Calculated maximum zone-centre phonon frequency without LO shift and band gap for crystals that contain nitrogen

For 7 crystals that contain nitrogen, PBE+D3(BJ) calculations in SIESTA yield the maximum zone-centre phonon frequency without LO shift and band gap shown in the table.

```
crystal,structure,"max. phonon at Γ, no LO shift (cm⁻¹)",band gap (eV)
ZnSiN2,R-3m,734.52,2.434
ZnSnN2,R-3m,539.78,0.529
In3As2N,I-4m2,375.91,0.000
ZnGeN2,R-3m,622.95,0.691
MgGeN2,R-3m,666.97,2.119
MgSnN2,P3m1,641.57,0.000
Ga3As2N,I-4m2,439.03,0.000
```

Down the group, the band gap drops steadily: ZnSiN2 2.434 eV, ZnGeN2 0.691 eV, ZnSnN2 0.529 eV. In general, where the band gap is larger, the maximum zone-centre phonon frequency without LO shift is higher too. ZnSnN2 and MgSnN2 go the other way. ZnSnN2 has the larger band gap, 0.529 eV against 0.000 eV, and still its maximum zone-centre phonon frequency without LO shift is lower, 539.78 cm⁻¹ against 641.57 cm⁻¹. Measured band gaps are usually larger than those that PBE+D3(BJ) gives.